# Minimum direct gap and mean nearest-neighbour distance of crystals of space group R3m: calculated values

Below are calculated values of minimum direct gap and mean nearest-neighbour distance for 10 crystals of space group R3m. All calculations used WC in SIESTA 5.4.2.

```
crystal    minimum direct gap (eV)  mean nearest-neighbour distance (Å)
MgZnO2                        1.73                               1.9758
Li2ZnCdP2                     0.98                               2.5023
AlInAs2                       0.51                               2.5136
Mg2ZnCdO4                     1.51                               2.1561
ZnGaPS                        1.90                               2.3417
GaInP2                        0.66                               2.4186
Ge4SnTe4S                     0.50                               2.8430
KClO3                         4.51                               1.7940
CsClO3                        4.73                               1.8680
RbClO3                        4.61                               1.8320
```

- The mean nearest-neighbour distance ranges from 1.7940 Å for KClO3 to 2.8430 Å for Ge4SnTe4S.
- As a rule, the mean nearest-neighbour distance is smaller for the crystals whose minimum direct gap is larger.
- Compare CsClO3 and KClO3. The minimum direct gap is 4.73 eV for CsClO3 and 4.51 eV for KClO3, and the mean nearest-neighbour distance is 1.8680 Å for CsClO3 and 1.7940 Å for KClO3. The crystal with the larger minimum direct gap thus has the larger mean nearest-neighbour distance, against the tendency.
- Series with one element exchanged down a group: KClO3 1.7940 Å, RbClO3 1.8320 Å, CsClO3 1.8680 Å. The mean nearest-neighbour distance rises at each step.